For this part of the work we calculated the ionisation energy, electron affinity and band gap of 14 films with (11-20) faces, using PBE+D3(BJ) as implemented in GPAW 26.7.0, and the results are collected in the table below. Before these calculations, the crystal structures had been relaxed with PBEsol.

| crystal | crystal structure | film | ionisation energy (eV) | electron affinity (eV) | band gap (eV) |
|---|---|---|---|---|---|
| BaPbH6(11-20) | R-3m | 7.2 Å | 4.779 | 4.136 | 0.64 |
| MgZnSe2(11-20) | R3m | 6.1 Å | 5.825 | 3.481 | 2.34 |
| AlInP2(11-20) | R3m | 10.0 Å | 5.368 | 4.271 | 1.10 |
| GaTlAsP(11-20) | R3m | 8.3 Å | 5.020 | 4.141 | 0.88 |
| GaInN2(11-20) | P3m1 | 5.0 Å | 5.277 | 4.626 | 0.65 |
| AlGa2P2N(11-20) | P3m1 | 7.3 Å | 5.540 | 4.117 | 1.42 |
| MgCdTe2(11-20) | P3m1 | 9.1 Å | 5.643 | 3.530 | 2.11 |
| ZnCdSeS(11-20) | R3m | 6.0 Å | 5.766 | 3.838 | 1.93 |
| AlGa2As2P(11-20) | P3m1 | 7.9 Å | 5.215 | 4.123 | 1.09 |
| AlGaSbP(11-20) | P3m1 | 8.2 Å | 5.052 | 3.818 | 1.23 |
| SiGe2Sn(11-20) | R3m | 6.2 Å, H-capped | 4.591 | 3.208 | 1.38 |
| Ga2PN(11-20) | P3m1 | 5.3 Å | 5.368 | 4.288 | 1.08 |
| MgZn2CdS4(11-20) | P3m1 | 3.9 Å | 6.330 | 3.226 | 3.10 |
| Cd2SeS(11-20) | P3m1 | 8.4 Å | 6.002 | 4.191 | 1.81 |

The table suggests that a larger band gap goes, more often than not, with a higher ionisation energy. This tendency does not hold everywhere. SiGe2Sn(11-20) has a larger band gap than GaInN2(11-20) (1.38 eV against 0.65 eV), yet its ionisation energy of 4.591 eV is lower than the 5.277 eV of GaInN2(11-20).